The maximum atomic spin moment and density of states near the Fermi level shown for the following 8 crystals with the cubic perovskite structure were obtained by calculation, with PBEsol as the method and FLEUR as the code. The structures used here come from an earlier relaxation with r2SCAN. The mean atomic mass is not a result of the calculations. It follows directly from the formula.

| crystal | mean atomic mass (u) | max. spin moment of an atom (μB) | DOS within 0.2 eV of the Fermi level (states/eV per atom) |
|---|---|---|---|
| RuBiO3 | 71.61 | 0.648 | 0.75 |
| SrRuO3 | 47.34 | 0.888 | 0.61 |
| BaRuO3 | 57.28 | 0.971 | 0.62 |
| CrPbO3 | 61.44 | 1.823 | 0.60 |
| BiFeO3 | 62.56 | 2.638 | 0.52 |
| LaFeO3 | 48.55 | 2.724 | 0.47 |
| BaFeO3 | 48.23 | 2.875 | 0.23 |
| LaMnO3 | 48.37 | 3.141 | 0.24 |

Of all entries, RuBiO3 shows the smallest maximum atomic spin moment, 0.648 μB, while LaMnO3 shows the largest, 3.141 μB. In most cases, a crystal whose density of states near the Fermi level is higher has a smaller maximum atomic spin moment. One exception is BaRuO3. Its density of states near the Fermi level of 0.62 states/eV per atom is higher than the 0.61 states/eV per atom of SrRuO3, but its maximum atomic spin moment, 0.971 μB, is larger than that of SrRuO3, 0.888 μB. The mean maximum atomic spin moment is 0.836 μB among the 3 crystals that contain ruthenium and 2.640 μB among those that do not.